What follows is a table of 10 crystals of four elements together with their band gaps. The values are not measured but calculated, using HSE06@PBE as implemented in GPAW. It should be said that the structures were not relaxed in these calculations but had been relaxed beforehand with r2SCAN. Of the quantities in the table, only the mean atomic mass is not a calculated result, being given by the formula of each crystal.

```
crystal      structure  band gap (eV)  mean atomic mass (u)
SrCaZr2O6        I-42m          5.693                    41
SrCaSn2O6       P4/mmm          3.318                    46
BaHfAl2O6        I-42m          5.145                    47
NaYBr2Cl2          R3m          5.259                    57
Sr2NbBiO6         Amm2          4.480                    57
Cs2TaNbO6         Pmm2          3.845                    64
AlGaInAs3       P6_3mc          0.829                    73
BaCdAsF         P4/nmm          1.639                    86
Cs2Pb2BrCl5     I4/mmm          2.483                    94
CsKTl2O2           P-1          2.097                   102
```

The band gaps range from 0.829 eV for AlGaInAs3 up to 5.693 eV for SrCaZr2O6. A tendency can be seen between the two properties, in that a larger band gap usually comes with a lower mean atomic mass. A departure from this tendency is seen for NaYBr2Cl2 and SrCaSn2O6. Of the two, NaYBr2Cl2 has the larger band gap, 5.259 eV compared with 3.318 eV, whereas its mean atomic mass, 57 u, is higher than the 46 u of SrCaSn2O6. The comparison of Cs2Pb2BrCl5 with AlGaInAs3 also runs against the trend. With a band gap of 2.483 eV, Cs2Pb2BrCl5 exceeds the 0.829 eV of AlGaInAs3 and thus has the larger band gap, but its mean atomic mass (94 u) is higher than the value of 73 u obtained for AlGaInAs3. A mean band gap of 4.096 eV is found for the 6 crystals that contain oxygen, and of 2.553 eV for the rest.